Here are calculated mean nearest-neighbour distance and minimum direct gap for 12 crystals that contain oxygen. The calculations were done with PBE+D3(BJ) in ABINIT 10.8.3.

| crystal | structure | mean nearest-neighbour distance (Å) | minimum direct gap (eV) |
|---|---|---|---|
| ZnO | rock salt | 2.15 | 2.20 |
| CsClO3 | R3m | 1.85 | 5.29 |
| SiO2 | rutile | 1.76 | 5.38 |
| ZnO | zinc blende | 1.98 | 0.66 |
| AlHO2 | Pmn2_1 | 1.36 | 6.01 |
| LuAlO3 | R3c | 1.95 | 5.02 |
| AlHO2 | Cmc2_1 | 1.45 | 5.53 |
| LuAlO3 | R-3c | 1.96 | 5.00 |
| AlHO2 | Pnma | 1.37 | 5.93 |
| SiCO4 | Cmmm | 1.62 | 2.52 |
| CaSO4 | F-43m | 1.60 | 5.03 |
| SiO2 | fluorite | 1.97 | 2.04 |

Mean nearest-neighbour distance ranges from 1.36 Å for AlHO2 (Pmn2_1) up to 2.15 Å for ZnO (rock salt). Sorting by mean nearest-neighbour distance puts the crystals roughly, but not exactly, in order of falling minimum direct gap. One exception is CsClO3: its mean nearest-neighbour distance is larger than that of SiCO4 (1.85 Å against 1.62 Å), yet its minimum direct gap is larger (5.29 eV against 2.52 eV). A further case is SiO2 (rutile) compared with CaSO4. Its mean nearest-neighbour distance is larger (1.76 Å versus 1.60 Å), and still the minimum direct gap comes out larger for SiO2 (rutile), at 5.38 eV against 5.03 eV for CaSO4. I would not tell SiCO4 and CaSO4 apart by mean nearest-neighbour distance (1.62 Å and 1.60 Å), but their minimum direct gap values, 2.52 eV and 5.03 eV, differ clearly.